For 9 point defects in crystals that contain arsenic, we calculated the distance to the site's neighbours and change in volume per atom with PET-OMat-S, using UPET 0.3.1. The results are collected in the table below.

| crystal | crystal structure | defect | mean distance to neighbours (Å) | change in volume (%) |
|---|---|---|---|---|
| GaInSbAs | P3m1 | Pb-doped, cell of 36 atoms | 2.922 | 2.067 |
| CoAs | Pnma | Ga-doped, cell of 32 atoms | 2.474 | −0.189 |
| Al4As3P | Amm2 | N-doped, cell of 32 atoms | 2.030 | −3.969 |
| AlGaAsN | Pm | 12.5% S | 2.442 | −0.456 |
| Ga3SbAs2 | P3m1 | Ge-doped, cell of 24 atoms | 2.449 | −2.227 |
| GaInAsN | P3m1 | Pb-doped, cell of 36 atoms | 2.526 | 1.611 |
| AlGaAsP | R3m | Si-doped, cell of 28 atoms | 2.369 | −0.625 |
| Al5InAs6 | Cm | Sn-doped, cell of 24 atoms | 2.664 | 2.344 |
| BaCd2As2 | P-3m1 | 16.7% Al | 2.601 | −1.061 |

The values of the distance to the site's neighbours span a range between N-doped Al4As3P, at 2.030 Å, and Pb-doped GaInSbAs, at 2.922 Å. Crystals with a larger change in volume per atom tend to have a larger distance to the site's neighbours as well, although the trend is not strict.

Ga-doped CoAs runs against this trend. Its change in volume per atom is larger than that of BaCd2As2 with 16.7% Al (−0.189 % against −1.061 %), yet its distance to the site's neighbours is smaller (2.474 Å against 2.601 Å). Taking only the 3 crystals that contain indium, the mean distance to the site's neighbours comes to 2.704 Å. Over all other entries it is 2.394 Å.